### Computed band gaps of crystals of space group P-3m1

For 15 crystals of space group P-3m1, the band gaps were calculated with HSE06 in VASP. The results are given below. Before the present calculations, each structure was relaxed with r2SCAN+rVV10. No calculation is needed for the mean atomic mass, which is fixed by the formula.

```
crystal	band gap (eV)	mean atomic mass (u)
GeSnSe4	0.57	84.54
In2Ge2Te5	0.00	112.54
TiTeSe	0.00	84.81
GeBi4Te6S	0.77	142.18
Ga2Ge2Se5	0.00	75.51
Cd3Te2Se	0.00	111.90
GeSb4Te7	0.50	121.07
Lu2Ge2O5	1.29	63.91
In2Ge2O5	1.02	50.54
GeAs4Te6S	0.49	97.50
Pb3Te2Se	1.02	159.30
Ge2Sb2Se5	0.46	87.07
GeSb4Te6S	0.48	113.11
TiMo2Se4S2	0.00	68.86
Sc2Ge2Te5	1.11	97.02
```

- The group series GeAs4Te6S 0.49 eV, GeSb4Te6S 0.48 eV, GeBi4Te6S 0.77 eV shows no monotonic trend in the band gap.
- The band gap and the mean atomic mass show no clear relation in this table.
- Of the crystals listed, 7 contain selenium. Their mean band gap is 0.29 eV, while the others average 0.71 eV.

Calculations of this kind do not show whether all of these crystals can be made. Some of them exist only on paper.